**Computed work function, mean nearest-neighbour distance and band gap for films with (110) faces**

You'll find 17 films with (110) faces listed below together with their work function, mean nearest-neighbour distance and band gap, each calculated with r2SCAN using VASP.

| crystal | crystal structure | film | work function (eV) | mean nearest-neighbour distance (Å) | band gap (eV) |
|---|---|---|---|---|---|
| AlRe2B2(110) | Cmmm | 8.8 Å | 4.820 | 2.0907 | 0.00 |
| AlRu2W(110) | Heusler | 4.3 Å | 4.768 | 2.4966 | 0.00 |
| LiHg(110) | CsCl type | 4.6 Å | 3.312 | 2.8962 | 0.00 |
| AlRu(110) | CsCl type | 4.2 Å | 4.745 | 2.5421 | 0.00 |
| Al2Pt(110) | antifluorite | 12.5 Å | 4.613 | 2.5173 | 0.00 |
| TaNbRu2(110) | P4/mmm | 4.3 Å | 4.405 | 2.6167 | 0.00 |
| Al3CuRu(110) | I4mm | 8.8 Å | 4.483 | 2.5271 | 0.00 |
| Al4Cu(110) | I4/mmm | 4.0 Å | 4.561 | 2.6376 | 0.00 |
| SrB6(110) | Pm-3m | 8.9 Å | 4.913 | 1.8714 | 0.00 |
| NbP(110) | I4_1md | 5.9 Å | 3.834 | 2.4595 | 0.00 |
| CrB(110) | I4_1/amd | 5.1 Å | 5.043 | 1.9251 | 0.00 |
| SrHf5(110) | P2/m | 11.1 Å | 2.869 | 2.9565 | 0.00 |
| ZrHfSi2(110) | P4/mmm | 8.0 Å | 4.587 | 2.6446 | 0.00 |
| ScS(110) | rock salt | 5.5 Å | 2.738 | 2.5322 | 0.00 |
| SrSnP(110) | P4/nmm | 9.2 Å | 3.498 | 2.6489 | 0.00 |
| Ac(110) | fcc | 5.9 Å | 2.611 | 3.8785 | 0.00 |
| Al3Ru2(110) | I4/mmm | 6.5 Å | 4.588 | 2.5255 | 0.00 |

The mean nearest-neighbour distance ranges from 1.8714 Å for SrB6(110) up to 3.8785 Å for Ac(110). There is a general tendency for the mean nearest-neighbour distance to be smaller where the work function is larger. Take AlRu(110) and NbP(110), which do not fit: the work function of AlRu(110) is larger (4.745 eV, against 3.834 eV for NbP(110)), whilst its mean nearest-neighbour distance is larger (2.5421 Å, against 2.4595 Å).